The table lists 7 point defects in crystals that contain oxygen with their maximum atomic spin moment, gap between filled and empty levels and distance to the site's neighbours. All values were calculated with HSE06 in the unnamed code.

| crystal | crystal structure | defect | max. spin moment of an atom (μB) | gap between filled and empty levels (eV) | mean distance to neighbours (Å) |
|---|---|---|---|---|---|
| SrSc2O4 | Cmcm | Pb-doped, cell of 42 atoms | 0.2 | 0.950 | 2.3221 |
| CaTiGeO5 | C2/c | P-doped, cell of 32 atoms | 0.4 | 1.958 | 2.1711 |
| HfO2 | P4_2/nmc | 25% Co | 3.3 | 2.120 | 1.8011 |
| Al2O3 | C2/m | As-doped, cell of 60 atoms | 0.3 | 1.498 | 2.3677 |
| HfSiO4 | I4_1/amd | 25% V | 1.0 | 3.194 | 2.1147 |
| BaLa2PdO5 | P4/mbm | In-doped, cell of 36 atoms | 0.7 | 1.813 | 2.0393 |
| BaNiO2 | Cmcm | 12.5% Al | 0.6 | 0.029 | 1.8367 |

Of all crystals here, As-doped Al2O3 has the largest distance to the site's neighbours. Its value is 2.3677 Å. The smallest distance to the site's neighbours belongs to HfO2 with 25% Co, with 1.8011 Å. As a rule, the maximum atomic spin moment is smaller where the distance to the site's neighbours is larger. The rule does not always hold. Compare HfSiO4 with 25% V and BaNiO2 with 12.5% Al: distance to the site's neighbours 2.1147 Å and 1.8367 Å, maximum atomic spin moment 1.0 μB and 0.6 μB. Here the crystal with the larger distance to the site's neighbours has the larger maximum atomic spin moment, against the trend.